Calculations with r2SCANh in the unnamed plane-wave code gave the gap between filled and empty levels, distance to the site's neighbours and change in volume per atom shown below for 6 point defects in crystals that contain magnesium.

| crystal | crystal structure | defect | gap between filled and empty levels (eV) | mean distance to neighbours (Å) | change in volume (%) |
|---|---|---|---|---|---|
| BaMgF4 | Cmc2_1 | Zn-doped, cell of 24 atoms | 7.9 | 2.033 | 0.66 |
| Mg2VO3 | Immm | N-doped, cell of 36 atoms | 0.0 | 2.083 | -0.02 |
| MgInAg2F7 | Imma | Hg-doped, cell of 44 atoms | 0.7 | 2.316 | -0.06 |
| MgSiN2 | Pna2_1 | 12.5% Sb | 1.3 | 2.402 | 3.67 |
| Mg3Pb4Se4S3 | R3m | As-doped, cell of 42 atoms | 0.0 | 2.848 | -0.48 |
| MgTe | wurtzite | Sn-doped, cell of 48 atoms | 2.5 | 3.066 | 1.23 |

The change in volume per atom ranges from -0.48 % for As-doped Mg3Pb4Se4S3 to 3.67 % for MgSiN2 with 12.5% Sb. The change in volume per atom and the gap between filled and empty levels tend to rise together. Where the change in volume per atom is larger, the gap between filled and empty levels is mostly larger. One exception is MgSiN2 with 12.5% Sb against Zn-doped BaMgF4: MgSiN2 with 12.5% Sb has the larger change in volume per atom (3.67 % against 0.66 %), yet its gap between filled and empty levels is smaller (1.3 eV against 7.9 eV).